**Computed defect formation energy, maximum shift of a host atom and density of states near the Fermi level of point defects in crystals that contain aluminium**

The table lists 20 point defects in crystals that contain aluminium. For each, it gives the defect formation energy, maximum shift of a host atom and density of states near the Fermi level. The values were calculated with r2SCAN in the unnamed plane-wave code.

\begin{tabular}{lrrrrr}
\hline
crystal & crystal structure & defect & defect formation energy (eV) & max. shift of a host atom (Å) & DOS within 0.4 eV of the Fermi level (states/eV per atom) \\
\hline
Al3In3Sb2AsP3 & Pmm2 & In-on-Al antisite (next to 3 P and 1 Sb), cell of 48 atoms & 0.42 & 0.156 & 0.02 \\
ThAl4C4 & I4/m & Th-on-Al antisite, cell of 27 atoms & 2.54 & 0.319 & 0.10 \\
Zr2Al4C5 & R-3m & Al-on-Zr antisite, cell of 44 atoms & 3.68 & 0.073 & 0.14 \\
TaAl4Ir5 & P4/mmm & Al-on-Ir antisite (8-fold site), cell of 40 atoms & 2.51 & 0.048 & 0.22 \\
Ca3Al2Ge2 & Immm & Ge interstitial, cell of 36 atoms & 1.14 & 1.217 & 0.27 \\
CaAl8Au4Si & P4mm & Au-on-Al antisite (site 1 of 4), cell of 28 atoms & -0.09 & 0.102 & 0.27 \\
Al6CoNiCu2 & P3m1 & Al vacancy (next to 6 Al, 3 Co and 3 Cu), cell of 29 atoms & 2.95 & 0.116 & 0.29 \\
ZrAl3 & I4/mmm & Al vacancy (site 2 of 3), cell of 39 atoms & 2.51 & 0.105 & 0.29 \\
Al8Mo3 & C2/m & Al vacancy (site 1 of 4), cell of 32 atoms & 2.64 & 0.258 & 0.33 \\
ThLuAl6 & P-6m2 & He interstitial, cell of 25 atoms & 3.10 & 0.311 & 0.34 \\
Al4Co2CuRu & I4/mmm & Cu-on-Ru antisite, cell of 32 atoms & 1.14 & 0.020 & 0.36 \\
ThAl2 & P6/mmm & Al vacancy, cell of 35 atoms & 2.02 & 0.150 & 0.38 \\
TiAl6Mo & C2/m & Al vacancy (next to 8 Al, 3 Mo and 1 Ti), cell of 23 atoms & 2.21 & 0.206 & 0.38 \\
ThAl2Au2 & P4/nmm & Au-on-Th antisite, cell of 30 atoms & 3.95 & 0.122 & 0.40 \\
TaAlCu2 & P4/mmm & Al-on-Cu antisite, cell of 32 atoms & -0.02 & 0.088 & 0.42 \\
ThAl3 & P6\_3/mmc & Al vacancy, cell of 23 atoms & 0.86 & 0.055 & 0.42 \\
BaAl2 & cubic Laves & Al vacancy, cell of 23 atoms & 0.94 & 0.211 & 0.49 \\
TiTaAl2 & C2/m & Al vacancy (next to 4 Al, 5 Ta and 3 Ti), cell of 35 atoms & 3.12 & 0.067 & 0.60 \\
Sc3AlCu2 & P4/mmm & Al-on-Sc antisite (8-fold site), cell of 24 atoms & 0.16 & 0.110 & 0.62 \\
Zr6Al2Fe & P-62m & Al vacancy, cell of 26 atoms & 2.79 & 0.275 & 1.08 \\
\hline
\end{tabular}

The Al vacancy in Zr6Al2Fe had the highest density of states near the Fermi level in the table, 1.08 states/eV per atom. The In-on-Al antisite in Al3In3Sb2AsP3 had the lowest, 0.02 states/eV per atom. No clear pattern connected maximum shift of a host atom with density of states near the Fermi level among these crystals.

Neutral defects were used. Each energy counted atoms as exchanged with the pure elements.